For 15 crystals of space group Imm2, the density and volume per atom were calculated with vdW-DF-cx using SIESTA 5.4.2, and the results are collected below.

```
crystal       density (g/cm³)  volume per atom (Å³)
GaIn2Sb3                 5.49                  33.5
AlGa2Sb3                 4.96                  29.7
Ge3Sn                    5.24                  26.7
ZnCd2SeS2                4.86                  24.7
Mg3Zn4Se4S3              3.78                  23.4
SiGe3                    4.47                  22.8
Si5Sn                    3.16                  22.7
In5P3N2                  5.35                  21.6
AgSi2P3                  3.61                  19.7
AuSi2P3                  4.92                  19.5
CuSi2P3                  3.23                  18.2
CrW2MoO12                5.32                  13.8
ZrHfWN3                 12.23                  11.2
Mg2Zn2SiSnO8             4.99                  10.8
MgZnAl2Ga2O8             4.78                  10.2
```

- The density ranges from 3.16 g/cm³ for Si5Sn up to 12.23 g/cm³ for ZrHfWN3.
- The density and the volume per atom vary largely independently of each other across the table.
- The density in g/cm³ equals 1.6605 times the mean atomic mass in u divided by the volume per atom in Å³.
- With a density of 4.96 g/cm³, AlGa2Sb3 is very close to Mg2Zn2SiSnO8 at 4.99 g/cm³. In volume per atom, however, the two are well apart, at 29.7 Å³ and 10.8 Å³.
- In the series CuSi2P3 3.23 g/cm³, AgSi2P3 3.61 g/cm³, AuSi2P3 4.92 g/cm³, only one element changes, moving down its group, and the density goes up at every step.